Surface energy, band gap, ionisation energy and electron affinity of films with (11-20) faces that contain sulfur

This table covers 13 films with (11-20) faces that contain sulfur. The columns give surface energy, band gap, ionisation energy and electron affinity, calculated with PBEsol using GPAW 26.7.0.

| crystal | crystal structure | film | surface energy (J/m²) | band gap (eV) | ionisation energy (eV) | electron affinity (eV) |
|---|---|---|---|---|---|---|
| ZrHgS3(11-20) | R-3c | 6.6 Å | 0.5 | 0.66 | 6.008 | 5.347 |
| SnPbSeS(11-20) | P3m1 | 6.2 Å | 0.4 | 0.70 | 4.860 | 4.155 |
| Sn2PbS3(11-20) | P-3m1 | 4.1 Å | 0.2 | 1.38 | 4.821 | 3.439 |
| Cd2TeS(11-20) | P3m1 | 8.7 Å | 0.2 | 1.55 | 5.583 | 4.037 |
| Hg2TeS(11-20) | P3m1 | 4.4 Å | 0.1 | 1.58 | 5.373 | 3.789 |
| MgZn2HgS4(11-20) | P3m1 | 9.8 Å | 0.4 | 1.81 | 5.961 | 4.155 |
| BaZrS3(11-20) | P3m1 | 6.7 Å | 0.2 | 1.82 | 5.408 | 3.590 |
| CdZnS2(11-20) | R3m | 7.9 Å | 0.4 | 1.98 | 6.042 | 4.062 |
| AgBiS2(11-20) | R-3m | 4.1 Å | 0.2 | 2.14 | 5.355 | 3.211 |
| MgCdS2(11-20) | P3m1 | 8.2 Å | 0.5 | 2.47 | 6.373 | 3.899 |
| InAgSeS(11-20) | R3m | 3.8 Å | 0.2 | 2.53 | 6.111 | 3.576 |
| BaCaS2(11-20) | R-3m | 4.2 Å | 0.6 | 2.77 | 4.464 | 1.694 |
| MgZnS2(11-20) | R3m | 7.8 Å | 0.5 | 2.82 | 6.252 | 3.429 |

Of all entries, ZrHgS3(11-20) has the largest electron affinity (5.347 eV). BaCaS2(11-20) has the smallest (1.694 eV). The electron affinity and the band gap tend to move in opposite directions. CdZnS2(11-20) and Sn2PbS3(11-20) go against the tendency. The electron affinity is larger for CdZnS2(11-20), at 4.062 eV against 3.439 eV. Its band gap is still larger, at 1.98 eV against 1.38 eV.